**Computed values for titanium interstitials: defect formation energy and maximum shift of a host atom**

We look at 10 titanium interstitials in this table. The columns hold the defect formation energy and maximum shift of a host atom. Every value was calculated with SevenNet using SevenNet-l3i5.

```
crystal    crystal structure                             defect  defect formation energy (eV)  max. shift of a host atom (Å)
Ba2TiPbO6               P4mm  Ti interstitial, cell of 31 atoms                         −2.37                          2.909
Ti4Bi2O11               C2/m  Ti interstitial, cell of 35 atoms                         −0.35                          2.340
Ti2SnC              P6_3/mmc  Ti interstitial, cell of 33 atoms                          3.90                          0.253
Zr3TiO8                I-42m  Ti interstitial, cell of 25 atoms                          1.27                          0.415
TiSiO4                 F-43m  Ti interstitial, cell of 25 atoms                          1.70                          0.648
ZrTi3O8                 C222  Ti interstitial, cell of 37 atoms                         −0.61                          0.536
TiC              zinc blende  Ti interstitial, cell of 55 atoms                         −1.80                          0.223
K2TiF6                 P-3m1  Ti interstitial, cell of 28 atoms                          0.15                          0.297
Ti3PtSi4                  Pm  Ti interstitial, cell of 33 atoms                          1.74                          2.139
Ba2TiTaO6             P4/mmm  Ti interstitial, cell of 31 atoms                          5.11                          0.558
```

In this set, the Ti interstitial in Ba2TiTaO6 has the highest defect formation energy: 5.11 eV. The Ti interstitial in Ba2TiPbO6 lies at the other end, with −2.37 eV. In this table, knowing the defect formation energy of a crystal tells you little about its maximum shift of a host atom. The two are not clearly linked. The defect energies refer to exchange of atoms with the pure elements. The defects themselves are neutral.